Take 10 crystals that contain nitrogen. Their density, shear modulus, transverse speed of sound and mean nearest-neighbour distance were worked out with SevenNet-l3i5 in SevenNet, and that is what the table shows. Keep in mind that the calculations say nothing about whether each crystal can be made, and some of these exist only on paper.

| crystal | density (g/cm³) | shear modulus (GPa) | transverse speed of sound (km/s) | mean nearest-neighbour distance (Å) |
|---|---|---|---|---|
| B4P3N (P6_3mc) | 3.03 | 123.6 | 6.386 | 1.76 |
| Zr2N2O (I4/mmm) | 4.11 | 31.9 | 2.786 | 2.06 |
| Y3AlN4 (Pm) | 4.58 | 44.7 | 3.124 | 2.11 |
| Ti3VCN3 (P4mm) | 5.39 | 143.6 | 5.163 | 2.08 |
| La4B2N2O3 (Cm) | 6.77 | 47.4 | 2.647 | 1.94 |
| Zr2HfN3 (Immm) | 9.25 | 122.9 | 3.644 | 2.27 |
| ZrHfCN (P4/mmm) | 9.88 | 148.2 | 3.872 | 2.32 |
| HfNb2N3 (C2/m) | 9.96 | 87.2 | 2.959 | 2.20 |
| Ta2Mo2CN (I-4m2) | 12.29 | 81.6 | 2.577 | 2.14 |
| W6P5N (P-62m) | 13.07 | 96.5 | 2.718 | 2.35 |

The shear modulus and the transverse speed of sound go the same way on the whole, in that the higher the one, the higher the other, as a rule rather than without fail. An exception is Ta2Mo2CN: its shear modulus is higher than that of Zr2N2O (81.6 GPa against 31.9 GPa), yet its transverse speed of sound is lower (2.577 km/s against 2.786 km/s).

We see the same kind of exception again with W6P5N and Y3AlN4. Here W6P5N has the higher shear modulus, 96.5 GPa against 44.7 GPa for Y3AlN4, so you might expect its transverse speed of sound to follow, but the transverse speed of sound of W6P5N is lower, at 2.718 km/s compared with 3.124 km/s. If you run down the column, B4P3N has the highest transverse speed of sound at 6.386 km/s, and Ta2Mo2CN has the lowest at 2.577 km/s.